### Computed distance to the site's neighbours and density of states near the Fermi level for point defects in crystals that contain germanium

Calculated distance to the site's neighbours and density of states near the Fermi level for 14 point defects in crystals that contain germanium follow. Method: PBEsol, program: CP2K 2026.2.

| crystal | crystal structure | defect | mean distance to neighbours (Å) | DOS within 0.4 eV of the Fermi level (states/eV per atom) |
|---|---|---|---|---|
| Ta2W2Si5Ge3 | Pm | 10% Al | 2.7157 | 0.267 |
| Si2Ge3Sn | P3m1 | Bi-doped, cell of 24 atoms | 2.7333 | 0.156 |
| SiGe4Sn2Pb | Pm | 25% Bi | 2.7996 | 0.284 |
| Ca2GeSn | Amm2 | 25% In | 2.7757 | 0.433 |
| Hf2Ge | I4/mcm | Si-doped, cell of 24 atoms | 2.7606 | 0.404 |
| TiNbGe4 | F222 | 25% Ta | 2.8091 | 0.379 |
| Si5GeC4 | I-4m2 | 25% P | 2.2218 | 0.113 |
| SiGeSn | Pmm2 | 12.5% In | 2.7268 | 0.124 |
| Ge5Sn | I-4m2 | In-doped, cell of 30 atoms | 2.6121 | 0.147 |
| TiGe2 | Fddd | 25% Hf | 2.8543 | 0.377 |
| SiGe3Sn4 | P3m1 | 25% In, +3% biaxial strain in the (0001) plane | 2.7293 | 0.293 |
| ZrTiSi2Ge2 | P2 | 25% Hf | 2.8379 | 0.339 |
| GeSnSe4 | – | 25% Sb, sheet | 2.7410 | 0.250 |
| Pt2SiGe | Pmn2_1 | 12.5% Ga | 2.6855 | 0.251 |

Of all entries, Ca2GeSn with 25% In shows the highest density of states near the Fermi level (0.433 states/eV per atom) and Si5GeC4 with 25% P the lowest (0.113 states/eV per atom). A larger distance to the site's neighbours generally goes with a higher density of states near the Fermi level, though not in every case. The tendency does not hold for Bi-doped Si2Ge3Sn and Ta2W2Si5Ge3 with 10% Al. Despite a larger distance to the site's neighbours (2.7333 Å against 2.7157 Å), Bi-doped Si2Ge3Sn has a lower density of states near the Fermi level, 0.156 states/eV per atom against 0.267 states/eV per atom. Comparing TiGe2 with 25% Hf with Ca2GeSn with 25% In gives a further exception. With 2.8543 Å, the distance to the site's neighbours of TiGe2 with 25% Hf is larger than the 2.7757 Å of Ca2GeSn with 25% In, but the density of states near the Fermi level of TiGe2 with 25% Hf is lower: 0.377 states/eV per atom versus 0.433 states/eV per atom.